### Calculated maximum zone-centre phonon frequency without LO shift, volume per atom and elastic constant C13 for crystals that contain cadmium

The table lists maximum zone-centre phonon frequency without LO shift, volume per atom and elastic constant C13 for 9 crystals that contain cadmium, calculated with PBE in VASP.

```
crystal      structure  max. phonon at Γ, no LO shift (cm⁻¹)  volume per atom (Å³)  C13 (GPa)
In2Cd2O5      P6_3/mmc                                   551                15.340       79.9
BeCd2TeSe2        P3m1                                   496                27.363       31.4
SrCdF4          P4/mmm                                   363                15.262       49.1
MgCd2SeS2         P3m1                                   345                26.286       34.0
CaZn6CdS8        P-42m                                   339                22.114       51.8
Zn3CdS4           P3m1                                   327                21.584       39.3
Zn4CdSeS4          R3m                                   319                21.913       37.2
GaCd2Ni3        P4/mmm                                   210                14.369      108.4
Cd3Hg2Te4Se      I-4m2                                   157                35.160       30.9
```

The volume per atom and the elastic constant C13 tend to move in opposite directions: a larger volume per atom usually comes with a lower elastic constant C13. The tendency does not hold for CaZn6CdS8 and Zn3CdS4. The volume per atom of CaZn6CdS8 is larger, at 22.114 Å³ against 21.584 Å³, but its elastic constant C13 is higher: 51.8 GPa against 39.3 GPa.

Keep in mind that these calculations say nothing about whether every crystal here can actually be made. Some exist only on paper.